# Calculated mean nearest-neighbour distance and band gap of crystals of space group R3m

The following table holds calculated mean nearest-neighbour distance and band gap for 8 crystals of space group R3m. The calculations used r2SCAN and were run in VASP 6.6.1.

```
crystal       mean nearest-neighbour distance (Å)  band gap (eV)
Cu2SiGeAs2S2                                2.249            0.0
Ti5V2C2N5                                   2.100            0.0
Ni2SeS                                      2.282            0.0
AlInAsN                                     2.139            0.0
Zn3CdTe3Se                                  2.581            1.4
ZrHf2Ge2O10                                 2.085            2.5
NaSeCN                                      1.687            3.6
Al3B4N7                                     1.619            3.7
```

Of the crystals in the table, Zn3CdTe3Se has the largest mean nearest-neighbour distance, 2.581 Å, and Al3B4N7 the smallest mean nearest-neighbour distance, 1.619 Å. The mean nearest-neighbour distance and the band gap mostly move in opposite directions: crystals with a larger mean nearest-neighbour distance usually show a smaller band gap. Zn3CdTe3Se and Ti5V2C2N5 go against this tendency: Zn3CdTe3Se has the larger mean nearest-neighbour distance of the two (2.581 Å against 2.100 Å), yet its band gap, 1.4 eV, is larger than that of Ti5V2C2N5, 0.0 eV. Although the mean nearest-neighbour distance of Ti5V2C2N5 (2.100 Å) is close to that of ZrHf2Ge2O10 (2.085 Å), their band gaps differ clearly, at 0.0 eV and 2.5 eV.